Effective electron mass, minimum direct gap and effective hole mass in a set of crystals that contain lead

The table below lists the effective electron mass, minimum direct gap and effective hole mass of 8 crystals that contain lead, all calculated with PBEsol in VASP 6.6.1.

```
crystal              electron mass (mₑ)  minimum direct gap (eV)  hole mass (mₑ)
Pb2P2O7 (P2_1/c)                  0.831                    3.845            1.00
Zr2Pb3O7 (I4/mmm)                 0.401                    2.015            0.53
Cs2ZnPbBr6 (P4/mmm)               0.348                    1.839            0.19
CsLiPb2Br6 (P4/mmm)               0.200                    1.500            0.15
ZnPb2Se3 (P3m1)                   0.431                    1.261            0.54
ZnPb4SeS4 (Cm)                    0.322                    1.090            0.51
MgPb2TeSe2 (P-3m1)                0.203                    0.727            0.22
SnPb4Te5 (I4/mmm)                 0.122                    0.405            0.10
```

In general, the effective electron mass and the effective hole mass go up together, although not in every case. Cs2ZnPbBr6 and ZnPb4SeS4 depart from this pattern. The effective electron mass is larger for Cs2ZnPbBr6 (0.348 mₑ) than for ZnPb4SeS4 (0.322 mₑ), yet the effective hole mass of Cs2ZnPbBr6, at 0.19 mₑ, is smaller than the 0.51 mₑ found for ZnPb4SeS4. Of all the crystals in the table, Pb2P2O7 has the largest effective electron mass (0.831 mₑ) and SnPb4Te5 the smallest (0.122 mₑ).